The table lists formation energy and mean nearest-neighbour distance for 9 crystals that contain germanium. All values were calculated with SevenNet-l3i5 in SevenNet.

| crystal | formation energy (eV/atom) | mean nearest-neighbour distance (Å) |
|---|---|---|
| Si6GeSnO16 (Fmmm) | -2.2643 | 1.80 |
| HfGeO4 (R-3m) | -2.1976 | 2.11 |
| SiGeO4 (R-3m) | -2.1419 | 1.64 |
| ZnGeO3 (R-3) | -1.5507 | 1.93 |
| Sc4GeSnTe8 (C222) | -0.8367 | 2.92 |
| SrCaGe (Pnma) | -0.6223 | 3.16 |
| GeSb2S4 (I-4m2) | -0.1489 | 2.72 |
| GeSn (P2) | 0.1482 | 2.83 |
| GeSn (NiAs type) | 0.2026 | 2.93 |

Crystals with a larger mean nearest-neighbour distance tend to have a higher formation energy. Sc4GeSnTe8 and GeSb2S4 go against this. Sc4GeSnTe8 has the larger mean nearest-neighbour distance (2.92 Å against 2.72 Å) but the lower formation energy (-0.8367 eV/atom against -0.1489 eV/atom).

The formation energy of GeSn (NiAs type) is the highest here, at 0.2026 eV/atom. That of Si6GeSnO16 is the lowest, at -2.2643 eV/atom. Split the table. The 4 crystals that contain oxygen average -2.0386 eV/atom in formation energy, the remaining ones -0.2514 eV/atom.